## Calculated Grüneisen parameter and elastic constant C13 for crystals that contain zinc

For 14 crystals that contain zinc, the Grüneisen parameter and elastic constant C13 were calculated with PET-OMAD-S using UPET. The results are collected in the following table.

```
crystal	structure	Grüneisen parameter at 300 K	C13 (GPa)
ZnCd2Te2Se	P3m1	0.75	30.95
BaZn2P2	I4/mmm	1.64	33.29
ZnCdSeS	P3m1	0.59	41.15
K4ZnP2	R-3m	1.24	7.98
ZnBeS2	R3m	0.78	45.20
Zn2TeS	R3m	1.03	34.51
Zn2CdTeSe2	P3m1	0.71	33.82
CaZnAsF	P4/nmm	1.27	39.34
LiZn3	P6_3/mmc	2.37	31.39
MgZn2O3	P3m1	0.57	89.26
ZnAg2SnS4	I-42m	0.55	57.24
MgZn2Se3	P3m1	0.64	34.82
Zn2BeS3	P3m1	0.82	46.21
MgZnO2	P3m1	0.52	96.91
```

The highest elastic constant C13 in the table belongs to MgZnO2 (96.91 GPa), whereas the lowest elastic constant C13 is found for K4ZnP2 (7.98 GPa). In general, the elastic constant C13 is lower where the Grüneisen parameter is larger. Against this tendency, CaZnAsF has a larger Grüneisen parameter than ZnCd2Te2Se (1.27 and 0.75) but a higher elastic constant C13 (39.34 GPa and 30.95 GPa).